### Density of states near the Fermi level, maximum atomic spin moment and degree of spin polarisation near the Fermi level across crystals of two elements

Table below has 12 crystals of two elements. Columns: density of states near the Fermi level, maximum atomic spin moment and degree of spin polarisation near the Fermi level. All values calculated with vdW-DF in SIESTA 5.4.2. Structures were relaxed beforehand with a different method, PBE.

| crystal | structure | DOS within 0.2 eV of the Fermi level (states/eV per atom) | max. spin moment of an atom (μB) | degree of spin polarisation (%) |
|---|---|---|---|---|
| NiPd | R-3m | 1.64 | 0.78 | 79.8 |
| MnCo3 | Pmmm | 1.60 | 1.42 | 4.5 |
| CrNi3 | R-3m | 1.56 | 0.33 | 19.2 |
| CrPd3 | R-3m | 1.22 | 1.68 | 28.2 |
| CoCu | WC type | 0.99 | 1.58 | 66.7 |
| FePd | R-3m | 0.91 | 2.96 | 70.9 |
| FeNi | P4/nmm | 0.86 | 2.58 | 50.1 |
| FePd3 | Cu3Au type | 0.84 | 3.35 | 50.8 |
| MnNi | P4/mmm | 0.74 | 3.60 | 62.7 |
| FePd3 | I4/mmm | 0.68 | 3.32 | 50.2 |
| FePd3 | Fm-3m | 0.66 | 3.37 | 55.2 |
| FePd3 | Pmmn | 0.61 | 3.32 | 53.7 |

Trend: larger maximum atomic spin moment, lower density of states near the Fermi level. It holds for most rows, not all. One case that does not fit: MnNi against FePd3 (Pmmn). The maximum atomic spin moment of MnNi is larger (3.60 μB against 3.32 μB). Its density of states near the Fermi level is higher (0.74 states/eV per atom against 0.61 states/eV per atom). The 6 crystals that contain iron average 0.76 states/eV per atom in density of states near the Fermi level. The others average 1.29 states/eV per atom.